Using VASP 6.6.1, we computed the band gaps of 7 crystals of space group I-42d at the LMBJ level. The results are listed in the table. The crystal structures used in these calculations had been relaxed beforehand with r2SCAN. The mean atomic mass is determined by the composition and is therefore not an outcome of the calculations.

```
crystal  band gap (eV)  mean atomic mass (u)
Tl2GeTe            0.0                 152.2
In2GeTe            0.4                 107.5
AlAgTe2            2.0                  97.5
CdGeAs2            0.5                  83.7
B2TeC              0.9                  40.3
B2SeC              1.7                  28.2
B2CS               2.4                  16.4
```

- Among the crystals considered, B2CS has the largest band gap (2.4 eV), whereas Tl2GeTe has the smallest band gap (0.0 eV).
- In general, the mean atomic mass decreases as the band gap increases, so that a larger band gap mostly goes with a lower mean atomic mass.
- Comparing AlAgTe2 and B2TeC shows a deviation from this behaviour, since AlAgTe2 combines a larger band gap (2.0 eV against 0.9 eV) with a mean atomic mass that is higher (97.5 u against 40.3 u).
- Separating the 3 crystals that contain germanium from the rest gives mean values of the band gap of 0.3 eV and 1.8 eV, respectively.